Computed mean nearest-neighbour distance and formation energy of crystals that contain gallium

Calculations with MACE-MPA-0 in MACE supplied the mean nearest-neighbour distance and formation energy shown here for 12 crystals that contain gallium. Mean atomic mass is not a calculated result but follows from the chemical formula.

| crystal | structure | mean nearest-neighbour distance (Å) | mean atomic mass (u) | formation energy (eV/atom) |
|---|---|---|---|---|
| AlGa | Cm | 2.8704 | 48 | 0.02 |
| GaIn2Sb3 | C222 | 2.7541 | 111 | -0.13 |
| CaGa3Si | I4mm | 2.7023 | 55 | -0.28 |
| SrAl2GaAs | P3m1 | 2.6833 | 57 | -0.41 |
| Al2GaSb2As | P3m1 | 2.5741 | 74 | -0.24 |
| GaIn3As2P2 | P3m1 | 2.5609 | 78 | -0.26 |
| Al2Ga4As3P3 | Cm | 2.4127 | 54 | -0.44 |
| SrCaTaGaO6 | I-4 | 2.1060 | 47 | -2.91 |
| Ga2PN | R3m | 2.0946 | 46 | -0.22 |
| GaIn3O6 | Pm | 2.0574 | 51 | -1.76 |
| Al2GaIn3Cu6O12 | P-31m | 1.9203 | 43 | -1.54 |
| Al2GaN3 | Cm | 1.9110 | 28 | -1.15 |

At 0.02 eV/atom, the formation energy of AlGa is the highest listed. SrCaTaGaO6 sits at the other end with -2.91 eV/atom. In general, a larger mean nearest-neighbour distance goes with a higher formation energy in this table. SrAl2GaAs and Ga2PN run against this tendency: SrAl2GaAs has the larger mean nearest-neighbour distance of the two (2.6833 Å against 2.0946 Å), yet its formation energy is lower (-0.41 eV/atom against -0.22 eV/atom).